Here we collect 13 crystals of space group Amm2 and list their density and mean nearest-neighbour distance. All values were calculated with rev-vdW-DF2, using VASP 6.6.1.

| crystal | density (g/cm³) | mean nearest-neighbour distance (Å) |
|---|---|---|
| WMoSe6 | 6.38 | 2.4024 |
| InAuBrCl | 7.10 | 2.5124 |
| ReMoO6 | 6.28 | 1.8112 |
| ScNbF8 | 3.99 | 1.9575 |
| MgFeSn2H6 | 4.73 | 1.6927 |
| W3S4O5 | 5.03 | 1.9813 |
| Pb2SeS | 7.97 | 2.7789 |
| ZnPb5Se2S4 | 7.41 | 2.6985 |
| AlCuSe2 | 5.06 | 2.4997 |
| Sn2SeS | 5.68 | 2.6700 |
| Ge2SeS | 4.92 | 2.4567 |
| MgNiN2Cl2 | 3.21 | 2.0112 |
| Ru2I3Cl3 | 5.23 | 2.4980 |

If we sort the table by mean nearest-neighbour distance, Pb2SeS comes out on top with 2.7789 Å and MgFeSn2H6 at the bottom with 1.6927 Å. In most cases, going to a crystal with a larger mean nearest-neighbour distance also brings a higher density. The tendency does not hold everywhere. Take Ge2SeS and ReMoO6: Ge2SeS has the larger mean nearest-neighbour distance, 2.4567 Å against 1.8112 Å, but its density of 4.92 g/cm³ is lower than the 6.28 g/cm³ of ReMoO6. Here is a further case. Compare AlCuSe2, whose mean nearest-neighbour distance is 2.4997 Å, with WMoSe6, whose mean nearest-neighbour distance is 2.4024 Å. Although AlCuSe2 has the larger mean nearest-neighbour distance, its density of 5.06 g/cm³ is lower than the 6.38 g/cm³ found for WMoSe6. InAuBrCl and AlCuSe2 have nearly the same mean nearest-neighbour distance, 2.5124 Å and 2.4997 Å, but clearly different densities: 7.10 g/cm³ and 5.06 g/cm³.